## Elastic constant C33, elastic constant C13 and maximum zone-centre phonon frequency without LO shift of crystals of space group R3m that contain antimony

Here are 11 crystals of space group R3m that contain antimony with their elastic constant C33, elastic constant C13 and maximum zone-centre phonon frequency without LO shift. The values were calculated with PBEsol, using the unnamed code.

| crystal | C33 (GPa) | C13 (GPa) | max. phonon at Γ, no LO shift (cm⁻¹) |
|---|---|---|---|
| GaIn6Sb7 | 82.2 | 25.2 | 203.5 |
| Ga2In5Sb7 | 85.5 | 25.5 | 209.5 |
| GaHgSbTe | 91.6 | 29.1 | 205.6 |
| Ga3In2Sb5 | 93.1 | 26.1 | 211.9 |
| In7Sb2As4P | 96.2 | 30.8 | 295.7 |
| Ga7Sb6As | 108.3 | 26.8 | 246.4 |
| Al7Sb3As4 | 123.4 | 33.6 | 370.8 |
| AlGaSbP | 133.8 | 33.3 | 377.9 |
| AgSbS2 | 148.7 | 57.1 | 324.4 |
| Al2Ga3SbP4 | 152.2 | 39.5 | 436.1 |
| InBSbN | 214.0 | 41.2 | 891.4 |

- Of the crystals in the table, InBSbN has the highest maximum zone-centre phonon frequency without LO shift (891.4 cm⁻¹) and GaIn6Sb7 the lowest maximum zone-centre phonon frequency without LO shift (203.5 cm⁻¹).
- On the whole, the elastic constant C33 goes up with the maximum zone-centre phonon frequency without LO shift: where the maximum zone-centre phonon frequency without LO shift is higher, the elastic constant C33 is mostly higher too.
- The tendency does not hold for Ga2In5Sb7 and GaHgSbTe. Although Ga2In5Sb7 has a higher maximum zone-centre phonon frequency without LO shift (209.5 cm⁻¹ against 205.6 cm⁻¹), its elastic constant C33 (85.5 GPa) is lower than that of GaHgSbTe (91.6 GPa).
- If you separate out the 7 crystals that contain gallium, their mean maximum zone-centre phonon frequency without LO shift is 270.1 cm⁻¹, compared with 470.6 cm⁻¹ for the rest.